Computed volume per atom, maximum zone-centre phonon frequency without LO shift and formation energy in crystals that contain barium

The following table gives the volume per atom, maximum zone-centre phonon frequency without LO shift and formation energy of 16 crystals that contain barium. Every value in it was calculated with r2SCAN in the unnamed plane-wave code. These calculations do not tell me whether all of these crystals can be made, and some of them exist only on paper.

\begin{tabular}{lrrrr}
\hline
crystal & structure & volume per atom (Å³) & max. phonon at Γ, no LO shift (cm⁻¹) & formation energy (eV/atom) \\
\hline
Ba2TaInO6 & Fm-3m & 14.32 & 817.28 & -2.980 \\
BaTi2PbO6 & Pmm2 & 12.98 & 688.37 & -2.976 \\
BaCu3O4 & Cmmm & 14.94 & 592.94 & -1.307 \\
BaSrZr2O6 & Amm2 & 14.57 & 759.33 & -3.573 \\
Ba2SrHf3O9 & P4/mmm & 14.37 & 787.97 & -3.641 \\
Ba2SrTi3O9 & Pm & 12.65 & 788.76 & -3.425 \\
BaInBO3F2 & P-62c & 13.32 & 1279.50 & -2.933 \\
Ba2AlSbO6 & P4/mmm & 12.85 & 676.21 & -2.648 \\
BaCaTi2O6 & R3m & 12.33 & 822.36 & -3.382 \\
BaWS4 & I4\_1/a & 28.86 & 487.07 & -1.251 \\
BaSrBiCl & P4/mmm & 38.38 & 119.29 & -1.757 \\
BaSrHfSnO6 & Pmmm & 13.99 & 794.56 & -3.058 \\
BaW2O6 & C2/m & 15.14 & 768.76 & -2.551 \\
BaZrS3 & Pnma & 24.78 & 369.05 & -2.166 \\
Ba3SeS2 & P-3m1 & 34.30 & 230.88 & -2.425 \\
Ba2TaGaO6 & P4/mmm & 13.27 & 706.78 & -2.976 \\
\hline
\end{tabular}

Where the formation energy is higher, the maximum zone-centre phonon frequency without LO shift is mostly lower. I would point to BaInBO3F2 and BaSrZr2O6 as a case that goes against this. Although BaInBO3F2 has the higher formation energy (−2.933 eV/atom, compared with −3.573 eV/atom), its maximum zone-centre phonon frequency without LO shift (1279.50 cm⁻¹) is higher than that of BaSrZr2O6 (759.33 cm⁻¹). The mean maximum zone-centre phonon frequency without LO shift is 790.24 cm⁻¹ for the 12 crystals that contain oxygen and 301.57 cm⁻¹ for all others. If we sort the table by maximum zone-centre phonon frequency without LO shift, BaSrBiCl comes at one end with 119.29 cm⁻¹ and BaInBO3F2 at the other with 1279.50 cm⁻¹.